The workflow computed density, mean nearest-neighbour distance and formation energy for 7 crystals of space group Cmmm. It used MACE-MPA-0 as the method and MACE as the program. The results are collected in the following table. The mean atomic mass is not a calculated result. It follows directly from the chemical formula.

```
crystal    mean atomic mass (u)  density (g/cm³)  mean nearest-neighbour distance (Å)  formation energy (eV/atom)
NiCu3                     62.33            8.848                                 2.54                      0.0090
TaAl2                     78.30            8.108                                 2.73                     −0.2325
Ti2TaCrC4                 47.09            7.901                                 2.13                     −0.6183
VBiSe4                    95.97            5.913                                 2.54                     −0.2787
CsKFe4As4                 69.51            5.495                                 2.57                     −0.2689
Co3PdSi8                  42.32            5.146                                 2.33                     −0.4094
Ca3ZnO4                   31.20            3.945                                 2.32                     −2.6373
```

Of all crystals in the table, NiCu3 has the highest formation energy, with 0.0090 eV/atom. Ca3ZnO4 has the lowest, with −2.6373 eV/atom. The mean nearest-neighbour distance and the formation energy mostly rise together. Where the mean nearest-neighbour distance is larger, the formation energy is usually higher too. The tendency does not hold for every pair. For CsKFe4As4, the mean nearest-neighbour distance is larger than for NiCu3 (2.57 Å and 2.54 Å), but the formation energy is lower (−0.2689 eV/atom and 0.0090 eV/atom). The mean nearest-neighbour distance is almost equal for Co3PdSi8 (2.33 Å) and Ca3ZnO4 (2.32 Å). The formation energy, however, is −0.4094 eV/atom for the first and −2.6373 eV/atom for the second.